For 17 crystals that contain sodium, the Debye temperature and elastic constant C33 given here were calculated with PBE, using VASP 6.6.1.

```
crystal	elastic Debye temperature (K)	C33 (GPa)
Na2LiSbI6 (P4/m)	102.89	44.10
NaAuHg (P-6m2)	114.06	18.46
NaAgCl2 (R-3m)	165.85	41.35
Rb2Na2PBr (P4mm)	168.93	19.38
K2Na2PBr (P4mm)	198.96	20.51
NaScPd2 (P4/mmm)	236.60	62.05
BaNa2S2 (P-3m1)	286.89	55.15
Na2LiInP2 (P-4m2)	328.99	74.46
Na3P (P6_3/mmc)	332.37	60.39
NaLiBi2O6 (R3)	399.16	150.40
NaLiS (P6_3/mmc)	425.96	32.58
NaNbO3 (R-3)	428.37	94.07
NaLuO2 (I4_1/amd)	433.44	125.60
NaLiTa2O6 (R3)	466.92	221.05
NaLaZr2O6 (P4/mmm)	524.41	315.64
NaLiTa2O6 (P4/mmm)	578.88	446.02
Na2TaNbO6 (P4/m)	620.71	437.07
```

The Debye temperature and the elastic constant C33 tend to rise together: a higher Debye temperature usually comes with a higher elastic constant C33. NaLiS goes against this trend. Its Debye temperature is higher than that of NaScPd2, 425.96 K against 236.60 K. Yet its elastic constant C33 is lower, 32.58 GPa against 62.05 GPa.

The Debye temperature ranges from 102.89 K for Na2LiSbI6 to 620.71 K for Na2TaNbO6. The 3 crystals that contain tantalum have a mean Debye temperature of 555.50 K, and the others one of 296.21 K. Whether each of these crystals can actually be made is not decided by such calculations, and some exist only on paper.